**Calculated values: maximum zone-centre phonon frequency without LO shift, lattice parameter c, Poisson's ratio and elastic constant C44 of crystals with the wurtzite structure**

This table gives calculated maximum zone-centre phonon frequency without LO shift, lattice parameter c, Poisson's ratio and elastic constant C44 for 9 crystals with the wurtzite structure. The calculations used PBE and were run in SIESTA.

| crystal | max. phonon at Γ, no LO shift (cm⁻¹) | c (Å) | Poisson's ratio | C44 (GPa) |
|---|---|---|---|---|
| BN | 1119 | 4.23 | 0.12 | 330.6 |
| BP | 811 | 5.34 | 0.13 | 129.8 |
| AlN | 711 | 5.03 | 0.24 | 112.7 |
| GaP | 356 | 6.44 | 0.23 | 42.2 |
| AlP | 431 | 6.41 | 0.26 | 37.0 |
| CuH | 1169 | 4.55 | 0.36 | 36.4 |
| InP | 315 | 6.93 | 0.28 | 26.2 |
| CdS | 294 | 6.84 | 0.37 | 15.9 |
| HgTe | 130 | 7.52 | 0.35 | 11.5 |

At 330.6 GPa, BN has the highest elastic constant C44 in the table, and HgTe, at 11.5 GPa, has the lowest. A higher Poisson's ratio tends to go with a lower elastic constant C44, although the relation is not strict. Compared with GaP, AlN has a higher Poisson's ratio (0.24 versus 0.23) but a higher elastic constant C44 (112.7 GPa versus 42.2 GPa), contrary to the general pattern.